## Comparing elastic constant C44 and Poisson's ratio across crystals that contain cobalt

For 12 crystals that contain cobalt, we compute the elastic constant C44 and Poisson's ratio with MACE-MPA-0, using MACE 0.3.16, and collect the results in the table below.

```
crystal      structure  C44 (GPa)  Poisson's ratio
AlCoCu2            R3m      50.93           0.3259
Co2NiPt         P4/mmm     139.53           0.2725
CoAuSn2          P-3m1      40.16           0.3242
CoNi2Pt3Si3       P3m1       5.85           0.4437
Ti3AlCo4         Im-3m      82.00           0.3357
Co3Pt2Si10        C2/m      46.51           0.3743
CoRuMo2         P4/mmm     118.61           0.3289
AlCo3C           Pm-3m      75.03           0.3006
TaCo3Ru3W         P4mm     163.15           0.2962
AlCo2Ag          P-6m2      40.00           0.3358
CoCu2           I4/mmm      94.02           0.3233
CoNiGe4           R-3m      43.81           0.3516
```

Crystals with a higher elastic constant C44 tend to have a lower Poisson's ratio. Compared with CoAuSn2, Ti3AlCo4 goes against the trend. It has a higher elastic constant C44, 82.00 GPa instead of 40.16 GPa, and still its Poisson's ratio of 0.3357 is higher than the 0.3242 of CoAuSn2.

We find a further exception in CoRuMo2 and AlCo3C. Although CoRuMo2 has the higher elastic constant C44 (118.61 GPa for CoRuMo2, 75.03 GPa for AlCo3C), its Poisson's ratio of 0.3289 is higher than the 0.3006 of AlCo3C. The elastic constant C44 ranges from 5.85 GPa for CoNi2Pt3Si3 up to 163.15 GPa for TaCo3Ru3W.